Calculated minimum direct gaps for crystals that contain aluminium

The table lists the minimum direct gaps of 10 crystals that contain aluminium, calculated with LDA (VWN) in FLEUR. Structural relaxation had been performed beforehand with r2SCAN. The mean atomic mass in the table was obtained directly from the formula and not from the calculations.

| crystal | mean atomic mass (u) | minimum direct gap (eV) |
|---|---|---|
| Al2O3 (R-3c) | 20.39 | 6.18 |
| AlN (P6_3/mmc) | 20.49 | 3.41 |
| YAl5N6 (P4/mmm) | 25.65 | 0.45 |
| Al5AsP4 (I-4) | 33.37 | 1.84 |
| AlGa2N3 (Imm2) | 34.74 | 2.51 |
| Al2BAs3 (P3m1) | 48.26 | 0.43 |
| AlIn2N3 (Immm) | 49.77 | 0.97 |
| Y2AlIn3N6 (Amm2) | 52.77 | 0.68 |
| Al2InAs3 (P3m1) | 65.59 | 0.64 |
| InAlSb2 (P3m1) | 96.33 | 0.17 |

The largest minimum direct gap in the table was found for Al2O3, at 6.18 eV, and the smallest for InAlSb2, at 0.17 eV. In general, a higher mean atomic mass went together with a smaller minimum direct gap, although not in every case.

One deviation concerned AlIn2N3 and YAl5N6. Although AlIn2N3 had the higher mean atomic mass, with 49.77 u against 25.65 u, its minimum direct gap (0.97 eV) was larger than that of YAl5N6 (0.45 eV). The mean minimum direct gap was 0.61 eV among the 4 crystals that contain indium and 2.47 eV among the others.